**The maximum atomic spin moments of crystals of space group P-6**

I ran PBEsol calculations in GPAW for 7 crystals of space group P-6, and the table gives the maximum atomic spin moments that came out of them. All structures come from an earlier relaxation with PBE. Unlike the other columns, the mean atomic mass follows from the formula alone.

| crystal | mean atomic mass (u) | max. spin moment of an atom (μB) |
|---|---|---|
| Fe3Pt3Sb2As | 119.02 | 2.60 |
| LaCeBr6 | 94.81 | 0.96 |
| Co4AgRh | 74.42 | 1.80 |
| Ba2CuS3 | 72.40 | 0.14 |
| Co3Pd3Si2Ge | 69.43 | 0.64 |
| LaCeCl6 | 61.47 | 0.95 |
| Ti3Co3Si2Ge | 49.91 | 0.00 |

A higher mean atomic mass usually goes with a larger maximum atomic spin moment here. The tendency does not hold for Ba2CuS3 and LaCeCl6. The mean atomic mass of Ba2CuS3 is 72.40 u and that of LaCeCl6 is 61.47 u, but the maximum atomic spin moment of Ba2CuS3, 0.14 μB, is smaller than the 0.95 μB of LaCeCl6. Of all the crystals here, Fe3Pt3Sb2As has the largest maximum atomic spin moment (2.60 μB), while Ti3Co3Si2Ge has the smallest (0.00 μB).

These calculations cannot tell us whether every one of these crystals can actually be made. Some are known only on paper.